# Table of surface energy and mean nearest-neighbour distance for films with (11-20) faces

This page lists the surface energy and mean nearest-neighbour distance of 12 films with (11-20) faces. I calculated all values with PBEsol in the unnamed plane-wave code.

| crystal | crystal structure | film | surface energy (J/m²) | mean nearest-neighbour distance (Å) |
|---|---|---|---|---|
| GaInSb2(11-20) | P3m1 | 6.7 Å | 0.4 | 2.684 |
| Cs2TiBr3Cl3(11-20) | R3m | 3.7 Å | 0.1 | 2.630 |
| Mn2NiAuSb2(11-20) | R3m | 6.4 Å | 1.1 | 2.510 |
| ZnCu(11-20) | R-3m | 7.9 Å | 1.5 | 2.488 |
| InCuSe2(11-20) | R3m | 8.2 Å | 0.3 | 2.416 |
| Al3Ni2(11-20) | P-3m1 | 6.0 Å | 1.9 | 2.398 |
| TiNiSi4(11-20) | R-3m | 3.6 Å | 1.6 | 2.298 |
| ZrWC2(11-20) | P-6m2 | 7.7 Å | 3.6 | 2.124 |
| MgPbO3(11-20) | R3c | 10.8 Å | 1.2 | 2.059 |
| Sc2O3(11-20) | P-3m1 | 10.1 Å | 1.6 | 2.016 |
| MoSiC2(11-20) | P3m1 | 9.3 Å | 2.2 | 1.891 |
| SiC(11-20) | R3m | 7.7 Å | 2.9 | 1.750 |

Of all entries, GaInSb2(11-20) has the largest mean nearest-neighbour distance, at 2.684 Å, and SiC(11-20) has the smallest, at 1.750 Å. As a rule, the higher the surface energy, the smaller the mean nearest-neighbour distance, although the trend is not strict. Al3Ni2(11-20) does not fit the trend. Compared with MgPbO3(11-20), its surface energy is higher (1.9 J/m² against 1.2 J/m²), while its mean nearest-neighbour distance is larger (2.398 Å against 2.059 Å). Mn2NiAuSb2(11-20) and InCuSe2(11-20) likewise do not fit. Of the two, Mn2NiAuSb2(11-20) has the higher surface energy, 1.1 J/m² as opposed to 0.3 J/m², yet I get a mean nearest-neighbour distance of 2.510 Å for Mn2NiAuSb2(11-20), which is larger than the 2.416 Å of InCuSe2(11-20).